**Crystals that contain gold: calculated minimum optical phonon frequency, band gap and maximum zone-centre phonon frequency without LO shift**

Calculations with PBE+D3(BJ) in the unnamed code provided the minimum optical phonon frequency, band gap and maximum zone-centre phonon frequency without LO shift of the 16 crystals that contain gold listed here.

| crystal | structure | min. optical phonon at Γ (cm⁻¹) | band gap (eV) | max. phonon at Γ, no LO shift (cm⁻¹) |
|---|---|---|---|---|
| Au2IF | Amm2 | 64 | 0.00 | 257.84 |
| AuO2 | Cmcm | 46 | 0.00 | 602.35 |
| Au2IBr | Amm2 | 45 | 0.00 | 192.82 |
| Au2BrF | I4_1md | 45 | 0.78 | 381.02 |
| Li3AgAuH5 | Imm2 | 32 | 0.53 | 1289.55 |
| Au2BrCl | I4_1md | 29 | 1.60 | 298.67 |
| AuBr | P4_2/ncm | 22 | 1.52 | 239.56 |
| K2AuF5 | Cmcm | 19 | 0.76 | 563.42 |
| AuBr | I4_1/amd | 14 | 1.73 | 236.30 |
| Li3AgAuCl5 | Imm2 | −31 | 0.96 | 312.95 |
| AuBiBr4 | Cmmm | −32 | 0.48 | 172.55 |
| GaAuF4 | Cmmm | −46 | 0.29 | 510.03 |
| AlAuF4 | Cmmm | −52 | 0.59 | 614.87 |
| AuBiCl4 | Cmmm | −100 | 0.85 | 268.98 |
| InAuF4 | Cmmm | −115 | 0.00 | 445.12 |
| ScAuF4 | Cmmm | −123 | 0.86 | 491.43 |

Au2IF shows the highest minimum optical phonon frequency in the table, 64 cm⁻¹, while ScAuF4 shows the lowest, −123 cm⁻¹. For these crystals, the minimum optical phonon frequency and the band gap appear unrelated. Where the table lists a negative phonon frequency, the mode is imaginary. The corresponding structure is therefore not stable in this form.